The following table holds the volume per atom, shear modulus and density of 9 crystals of four elements. The values come from calculations in SevenNet with SevenNet-l3i5. The mean atomic mass follows from the chemical formula and is not a result of the calculations.

\begin{tabular}{lrrrrr}
\hline
crystal & structure & volume per atom (Å³) & shear modulus (GPa) & mean atomic mass (u) & density (g/cm³) \\
\hline
Gd4Lu3ScO12 & P-1 & 13.629 & 69 & 69.54 & 8.5 \\
HfTiMn2O6 & R3 & 11.841 & 51 & 43.22 & 6.1 \\
FeCo6RuSi8 & R3 & 11.229 & 72 & 45.95 & 6.8 \\
Ti4Cr2AlSn & R-3m & 15.848 & 23 & 55.14 & 5.8 \\
LuYZrTa & Pmm2 & 24.812 & 23 & 134.01 & 9.0 \\
Ca9GeSn2O3 & P-3m1 & 22.316 & 33 & 47.92 & 3.6 \\
CrMo3C2N2 & P-6m2 & 9.893 & 98 & 48.99 & 8.2 \\
AlInCu2Te4 & I-4 & 29.550 & 19 & 97.41 & 5.5 \\
GaIn5Sb5P & Cm & 33.626 & 15 & 106.97 & 5.3 \\
\hline
\end{tabular}

Of all entries, CrMo3C2N2 has the highest shear modulus (98 GPa) and GaIn5Sb5P the lowest shear modulus (15 GPa). In most cases, a higher shear modulus goes with a smaller volume per atom. Compared with HfTiMn2O6, Gd4Lu3ScO12 has a higher shear modulus (69 GPa against 51 GPa) but a volume per atom that is larger (13.629 Å³ against 11.841 Å³). This pair runs against the tendency.

Some of these crystals exist only on paper. Calculations like these do not show which of them can be made.